### Poisson's ratio, bulk modulus and mean nearest-neighbour distance of crystals of space group I4/mmm

This entry lists 11 crystals of space group I4/mmm together with their Poisson's ratio, bulk modulus and mean nearest-neighbour distance, which I obtained from PET-OMAD-S calculations in UPET 0.3.1.

```json
[
  {"crystal": "Nb4CN2", "Poisson's ratio": 0.29, "bulk modulus (GPa)": 251, "mean nearest-neighbour distance (Å)": 2.1469},
  {"crystal": "V4W3", "Poisson's ratio": 0.39, "bulk modulus (GPa)": 219, "mean nearest-neighbour distance (Å)": 2.6237},
  {"crystal": "HfPt2", "Poisson's ratio": 0.37, "bulk modulus (GPa)": 203, "mean nearest-neighbour distance (Å)": 2.7671},
  {"crystal": "YSc4N5", "Poisson's ratio": 0.18, "bulk modulus (GPa)": 191, "mean nearest-neighbour distance (Å)": 2.2090},
  {"crystal": "HfCo2Si2", "Poisson's ratio": 0.27, "bulk modulus (GPa)": 189, "mean nearest-neighbour distance (Å)": 2.3425},
  {"crystal": "Ti2Zn5Ir", "Poisson's ratio": 0.36, "bulk modulus (GPa)": 136, "mean nearest-neighbour distance (Å)": 2.6608},
  {"crystal": "LaRh2Si2", "Poisson's ratio": 0.26, "bulk modulus (GPa)": 131, "mean nearest-neighbour distance (Å)": 2.5474},
  {"crystal": "Sc2AlC2", "Poisson's ratio": 0.19, "bulk modulus (GPa)": 127, "mean nearest-neighbour distance (Å)": 2.0675},
  {"crystal": "SrPd2P2", "Poisson's ratio": 0.30, "bulk modulus (GPa)": 113, "mean nearest-neighbour distance (Å)": 2.5208},
  {"crystal": "Ca4CCl4", "Poisson's ratio": 0.27, "bulk modulus (GPa)": 51, "mean nearest-neighbour distance (Å)": 2.6914},
  {"crystal": "La2Bi", "Poisson's ratio": 0.40, "bulk modulus (GPa)": 46, "mean nearest-neighbour distance (Å)": 3.3301}
]
```

I see the mean nearest-neighbour distance and the Poisson's ratio rising together in most cases: a crystal with a larger mean nearest-neighbour distance usually has a higher Poisson's ratio. An exception I find is LaRh2Si2, whose mean nearest-neighbour distance (2.5474 Å) is larger than that of Nb4CN2 (2.1469 Å) while its Poisson's ratio (0.26) is lower than that of Nb4CN2 (0.29).